For 10 films that contain nitrogen, the table gives the density of states near the Fermi level and work function, all calculated in SIESTA 5.4.2 at the AM05 level. All geometries were relaxed with PBEsol first, and the values here were calculated on those.

\begin{tabular}{lrrrr}
\hline
crystal & crystal structure & film & DOS within 0.2 eV of the Fermi level (states/eV per atom) & work function (eV) \\
\hline
HfTi2N3(110) & I4/mmm & 4.3 Å & 0.390 & 2.024 \\
ZrN(110) & rock salt & 11.3 Å & 0.372 & 2.150 \\
HfTaCrN3(010) & Imm2 & 8.7 Å & 0.287 & 2.773 \\
HfTiN(100) & Pmn2\_1 & 4.7 Å & 0.996 & 2.918 \\
TaNbN(11-20) & P3m1 & 6.2 Å & 0.756 & 3.046 \\
ZrNbN2(11-20) & P-6m2 & 6.1 Å & 0.538 & 3.220 \\
AlWN2(11-20) & P3m1 & 4.5 Å & 0.250 & 3.275 \\
ZrTaN(100) & – & 8 Å, Zr at the surface & 0.811 & 3.313 \\
TaN(10-10) & NiAs type & 10.2 Å & 0.417 & 3.482 \\
Zr4SN4O(001) & – & 8 Å, S at the surface & 0.088 & 4.499 \\
\hline
\end{tabular}

The largest work function in the table belongs to Zr4SN4O(001), at 4.499 eV, and the smallest work function belongs to HfTi2N3(110), at 2.024 eV. There is no clear connection between the density of states near the Fermi level and the work function for these crystals. The 3 crystals that contain hafnium have a mean work function of 2.572 eV, the others one of 3.284 eV.